# Maximum atomic spin moment and density of states near the Fermi level for a set of crystals of three elements

This table contains 11 crystals of three elements together with their maximum atomic spin moment and density of states near the Fermi level, each calculated with LDA as implemented in SIESTA. The structures used in these calculations had previously been relaxed with PBEsol.

\begin{tabular}{lrrr}
\hline
crystal & structure & max. spin moment of an atom (μB) & DOS within 0.2 eV of the Fermi level (states/eV per atom) \\
\hline
SrNiO2 & Cmcm & 0.317 & 0.5 \\
TaVSe5 & I4mm & 0.000 & 0.6 \\
Ti3Ta3C4 & P3m1 & 0.000 & 0.7 \\
FeCoB2 & P2\_1/m & 0.959 & 0.7 \\
Fe2CoPd & Cmcm & 2.641 & 0.7 \\
BaRuO3 & cubic perovskite & 0.596 & 0.8 \\
VNiP & half-Heusler & 1.429 & 0.9 \\
FeCoB & Fmmm & 1.730 & 0.9 \\
Ga2FeCo & P2\_1 & 1.847 & 1.0 \\
Fe3Co2Pt3 & P-4m2 & 2.721 & 1.0 \\
Fe2Ni2Ru & R-3m & 2.044 & 1.2 \\
\hline
\end{tabular}

Crystals with a higher density of states near the Fermi level tend to have a larger maximum atomic spin moment, although not without exception. Compared with Fe2CoPd, VNiP has a higher density of states near the Fermi level (0.9 states/eV per atom against 0.7 states/eV per atom) and nevertheless a smaller maximum atomic spin moment (1.429 μB against 2.641 μB). Averaged over the 6 crystals that contain iron, the maximum atomic spin moment is 1.990 μB, while the other crystals give a mean of 0.468 μB.